Lattice parameter c and density of states near the Fermi level of crystals of space group P-4m2 that contain nitrogen

Calculated values of the lattice parameter c and density of states near the Fermi level for 11 crystals of space group P-4m2 that contain nitrogen are collected in the table. The calculations used PBE in GPAW 26.7.0.

\begin{tabular}{lrr}
\hline
crystal & c (Å) & DOS within 0.2 eV of the Fermi level (states/eV per atom) \\
\hline
Cu2IN & 5.93 & 0.72 \\
KCuWN2 & 6.26 & 0.59 \\
Cu2BrN & 6.03 & 0.59 \\
KCuMoN2 & 6.29 & 0.58 \\
RbScCuN2 & 6.40 & 0.52 \\
Cu2NCl & 6.08 & 0.46 \\
RbScFeN2 & 6.43 & 0.42 \\
B2SbN & 6.46 & 0.36 \\
Cu2NF & 5.62 & 0.34 \\
LiAuPbN2 & 5.05 & 0.27 \\
RbScNiN2 & 6.28 & 0.18 \\
\hline
\end{tabular}

In this table, no clear link between the density of states near the Fermi level and the lattice parameter c can be seen. Splitting the table, the 7 crystals that contain copper give a mean density of states near the Fermi level of 0.54 states/eV per atom and the remaining ones 0.31 states/eV per atom. At the top of the range of density of states near the Fermi level is Cu2IN with 0.72 states/eV per atom. At the bottom is RbScNiN2 with 0.18 states/eV per atom.